### Crystals that contain oxygen: minimum optical phonon frequency, maximum zone-centre phonon frequency without LO shift and volume per atom

Here we list minimum optical phonon frequency, maximum zone-centre phonon frequency without LO shift and volume per atom for 8 crystals that contain oxygen. The calculations used PET-OMAD-S+D3(BJ) and were run in UPET.

```
crystal    structure  min. optical phonon at Γ (cm⁻¹)  max. phonon at Γ, no LO shift (cm⁻¹)  volume per atom (Å³)
TiWO5           I4mm                           -188.0                                  1023                17.210
CaMoO4        I4_1/a                            103.0                                   871                12.409
BaCaTi2O6      Fm-3m                           -133.7                                   824                11.732
YAlO3           P3m1                            146.4                                   718                11.438
WMoO4             Cm                            191.0                                   698                11.196
GaCuO2      P6_3/mmc                             44.7                                   764                10.687
Li2BiAsO6         R3                            118.8                                   640                10.639
Li2VBiO6          R3                            138.1                                   751                10.492
```

Sorting by maximum zone-centre phonon frequency without LO shift roughly sorts by volume per atom too. Crystals with a higher maximum zone-centre phonon frequency without LO shift mostly have a larger volume per atom. The trend does not hold for GaCuO2 and YAlO3. Maximum zone-centre phonon frequency without LO shift: 764 cm⁻¹ for GaCuO2, 718 cm⁻¹ for YAlO3. Volume per atom: 10.687 Å³ for GaCuO2, 11.438 Å³ for YAlO3. So GaCuO2 has the higher maximum zone-centre phonon frequency without LO shift, but its volume per atom is smaller. Li2VBiO6 and WMoO4 also break the trend. Maximum zone-centre phonon frequency without LO shift: 751 cm⁻¹ for Li2VBiO6, 698 cm⁻¹ for WMoO4. Volume per atom: 10.492 Å³ for Li2VBiO6, 11.196 Å³ for WMoO4. So Li2VBiO6 has the higher maximum zone-centre phonon frequency without LO shift but the smaller volume per atom. Among these crystals, the volume per atom of TiWO5 is largest, at 17.210 Å³. The volume per atom of Li2VBiO6 is smallest, at 10.492 Å³. Negative entries in the phonon table mark imaginary frequencies. A structure with an imaginary frequency is not stable in the form given here.